Calculated density of states near the Fermi level and Debye temperature of 15 crystals with the cubic perovskite structure that contain oxygen. Method PBEsol, program Quantum ESPRESSO 7.5.

| crystal | DOS within 0.2 eV of the Fermi level (states/eV per atom) | elastic Debye temperature (K) |
|---|---|---|
| YCuO3 | 0.20 | 569.85 |
| BaFeO3 | 0.22 | 562.78 |
| LaCuO3 | 0.22 | 524.46 |
| AgWO3 | 0.22 | 369.93 |
| CaTaO3 | 0.23 | 422.19 |
| BaNbO3 | 0.24 | 527.14 |
| AlInO3 | 0.25 | 581.51 |
| CaWO3 | 0.32 | 377.53 |
| BaWO3 | 0.33 | 461.26 |
| SrMoO3 | 0.35 | 530.83 |
| KBiO3 | 0.39 | 435.35 |
| ScInO3 | 0.50 | 397.23 |
| BaRuO3 | 0.68 | 493.94 |
| BaIrO3 | 0.82 | 378.81 |
| ScGaO3 | 0.94 | 656.78 |

Debye temperature shows no clear dependence on density of states near the Fermi level among these crystals.